The table lists the change in volume per atom and distance to the site's neighbours of 15 point defects in crystals that contain silicon. All values were calculated with MACE-MPA-0 in MACE.

| crystal | crystal structure | defect | change in volume (%) | mean distance to neighbours (Å) |
|---|---|---|---|---|
| TiNiSi | P4/nmm | 12.5% V | -1.144 | 2.715 |
| LaRu3Si2 | P6/mmm | 25% Ga | 0.811 | 2.530 |
| SiGe | P3m1 | 4.17% Sb | 0.874 | 2.628 |
| Si3C | Pmn2_1 | B-doped, cell of 32 atoms | 1.346 | 1.977 |
| SiC2 | P3m1 | 25% Ga | 21.451 | 2.252 |
| W3Si4Ge2 | C2/m | 12.5% Ga | 1.009 | 2.677 |
| Zr2HfTiSi4 | Pm | Sc-doped, cell of 32 atoms | -0.095 | 2.726 |
| ZrSiC2 | P3m1 | 11.1% V | -2.791 | 1.898 |
| Si | Cmcm | Ni-doped, cell of 36 atoms | -0.894 | 2.230 |
| TiSi2 | Fddd | 4.17% Sb, +2.4% biaxial strain in the (001) plane | 0.821 | 2.792 |
| Co3IrSi4 | R3 | 16.7% Ni | 0.403 | 2.581 |
| CoSi | CsCl type | 12.5% In | 10.692 | 2.632 |
| ThSi | Pnma | Y-doped, cell of 32 atoms | -0.478 | 3.067 |
| BaSi2 | CdI2 type | 25% Sc | -7.193 | 3.080 |
| Si3N4 | P6_3/m | 3.12% O | 0.280 | 1.817 |

The change in volume per atom varies without a clear pattern as the distance to the site's neighbours changes.